The following table reports calculated elastic constant C44, maximum zone-centre phonon frequency without LO shift and mean nearest-neighbour distance for 14 crystals of space group P-4m2. The calculations were made with SevenNet-l3i5, and SevenNet 0.13.0 was used throughout.

| crystal | C44 (GPa) | max. phonon at Γ, no LO shift (cm⁻¹) | mean nearest-neighbour distance (Å) |
|---|---|---|---|
| Mn2AgAuAs2 | 2 | 209.2 | 2.64 |
| Co2NiIrGe2 | 11 | 289.0 | 2.37 |
| Al3AgAs2Se2 | 11 | 373.9 | 2.49 |
| TiAlAs2 | 15 | 279.1 | 2.50 |
| LiIn3P2Te2 | 19 | 322.9 | 2.66 |
| Gd2O3 | 23 | 528.1 | 2.32 |
| ZnCuO2 | 32 | 439.4 | 1.99 |
| Zn2SeS | 35 | 267.1 | 2.40 |
| SiGe3 | 36 | 339.2 | 2.44 |
| NbCo3Cu3Os | 50 | 237.2 | 2.56 |
| Fe3Ni3Pt2 | 71 | 216.9 | 2.58 |
| TiFeNi3Pd3 | 77 | 245.3 | 2.60 |
| TiAlN2 | 81 | 619.1 | 1.94 |
| MnCoNi3Pt3 | 118 | 254.3 | 2.58 |

At the upper end of the range in maximum zone-centre phonon frequency without LO shift stands TiAlN2, with 619.1 cm⁻¹. At the lower end stands Mn2AgAuAs2, with 209.2 cm⁻¹. In general, a larger mean nearest-neighbour distance is accompanied by a lower maximum zone-centre phonon frequency without LO shift, though the relation is not strict. The tendency does not hold for LiIn3P2Te2 and NbCo3Cu3Os. With a mean nearest-neighbour distance of 2.66 Å, LiIn3P2Te2 lies above NbCo3Cu3Os at 2.56 Å, yet the maximum zone-centre phonon frequency without LO shift of LiIn3P2Te2 is higher, with 322.9 cm⁻¹ against 237.2 cm⁻¹. The same irregularity appears in the comparison of Al3AgAs2Se2 with Co2NiIrGe2. Here the mean nearest-neighbour distance of Al3AgAs2Se2 (2.49 Å) is larger than that of Co2NiIrGe2 (2.37 Å), and yet the maximum zone-centre phonon frequency without LO shift of Al3AgAs2Se2 is higher, 373.9 cm⁻¹ against 289.0 cm⁻¹.